### Computed formation energy and bulk modulus for a set of crystals of space group P-6m2

The following table contains calculated formation energy and bulk modulus for 14 crystals of space group P-6m2. All calculations used LDA and were run in SIESTA 5.4.2.

```
crystal,formation energy (eV/atom),bulk modulus (GPa)
Al2TeSe,-0.50,30
GePbC2,1.75,73
WPCl,-0.18,76
WSnSe4,-0.20,49
LiScS2,-1.82,68
Mg2Bi,-0.03,41
GaTlTeSe,-0.23,31
BSb,0.89,54
Na6BiSb,-0.46,22
NbSnS4,-0.78,59
Al6SiGe,0.10,81
ZrSiC2,0.45,158
PtMoTe4,-0.07,51
BN,-1.73,157
```

The values of bulk modulus span the interval between 22 GPa, for Na6BiSb, and 158 GPa, for ZrSiC2. For the crystals considered here, knowing the formation energy gives little indication of the bulk modulus. The 3 crystals that contain selenium have a mean bulk modulus of 37 GPa, compared with 76 GPa for the remainder.